**A table of computed volume per atom and density of states near the Fermi level for crystals of space group P4/mmm**

Computed values of the volume per atom and density of states near the Fermi level are given for 14 crystals of space group P4/mmm. We used LDA within CP2K. We list the mean atomic mass for reference. It derives from the formula, not from the calculations.

| crystal | mean atomic mass (u) | volume per atom (Å³) | DOS within 0.2 eV of the Fermi level (states/eV per atom) |
|---|---|---|---|
| HgPbBi2 | 206 | 27.77 | 0.50 |
| Mg4Bi2Se | 85 | 27.71 | 0.34 |
| Mg4Sb2Se | 60 | 26.33 | 0.34 |
| Mg4As2Se | 47 | 22.37 | 0.38 |
| YScAs2 | 71 | 21.27 | 0.12 |
| Mg4P2Se | 34 | 21.17 | 0.38 |
| Ga2TeS | 75 | 20.87 | 0.34 |
| YScP2 | 49 | 19.62 | 0.12 |
| ScInP2 | 55 | 19.14 | 0.34 |
| TlCu4Se3 | 87 | 18.13 | 0.31 |
| Sc6GaBiC2 | 57 | 17.29 | 0.47 |
| TiGa | 59 | 14.67 | 0.67 |
| Al2NiCu | 44 | 11.81 | 0.22 |
| ScTiN2 | 30 | 9.87 | 0.28 |

Knowing the volume per atom of a crystal here does not indicate its density of states near the Fermi level in any clear way. With volumes per atom of 21.27 Å³ and 21.17 Å³, YScAs2 and Mg4P2Se are almost equal in volume per atom. Their densities of states near the Fermi level, 0.12 states/eV per atom and 0.38 states/eV per atom, are well apart.